### Crystals of space group Cmcm that contain aluminium with their computed densities of states near the Fermi level

For 9 crystals of space group Cmcm that contain aluminium, the table gives the densities of states near the Fermi level. These are calculated values, obtained with r2SCAN in the unnamed plane-wave code. Unlike the other columns, the mean atomic mass comes from the formula alone and needs no calculation.

```
crystal  mean atomic mass (u)  DOS within 0.2 eV of the Fermi level (states/eV per atom)
AlSb                       74                                                      0.379
AlCu2                      51                                                      0.273
AlAg2                      81                                                      0.268
MgAl2Cu                    35                                                      0.265
TiAl2                      34                                                      0.664
AlNi                       43                                                      0.402
Al2Ru                      52                                                      0.327
Li2Al                      14                                                      0.237
ZrAl                       59                                                      0.591
```

Knowing the mean atomic mass of a crystal here tells you little about its density of states near the Fermi level, because the two do not track each other in any clear way. At 0.664 states/eV per atom, TiAl2 tops the table in density of states near the Fermi level, while Li2Al sits at the bottom with 0.237 states/eV per atom.